For 6 crystals of space group Cm we calculated minimum optical phonon frequency, formation energy and volume per atom with PBEsol, using CP2K 2026.2, and collected the results in the table.

```
crystal,min. optical phonon at Γ (cm⁻¹),formation energy (eV/atom),volume per atom (Å³)
Sc2AlGaS5O,77.35,-1.6259,18.257
Nb2AsP3,156.64,-0.7410,16.469
NbWAsP3,140.33,-0.5452,15.729
SnPb3TeSe3,22.73,-0.4617,30.363
Ge3Pb,15.00,0.1630,28.087
V4GeSn3,-41.45,0.3199,19.675
```

No crystal here exceeds the minimum optical phonon frequency of Nb2AsP3, which is 156.64 cm⁻¹, and none falls below that of V4GeSn3, which is -41.45 cm⁻¹. The minimum optical phonon frequency and the formation energy tend to move in opposite directions: a higher minimum optical phonon frequency usually comes with a lower formation energy. Compare Nb2AsP3 with Sc2AlGaS5O. With 156.64 cm⁻¹, Nb2AsP3 has a higher minimum optical phonon frequency than Sc2AlGaS5O (77.35 cm⁻¹), and still its formation energy of -0.7410 eV/atom is higher than that of Sc2AlGaS5O, which is -1.6259 eV/atom. Negative values in the phonon table should be read as imaginary frequencies. If one appears, the structure as set up here is not stable. Not all of the crystals listed here are necessarily possible to make, and calculations of this kind cannot tell. Some exist only on paper.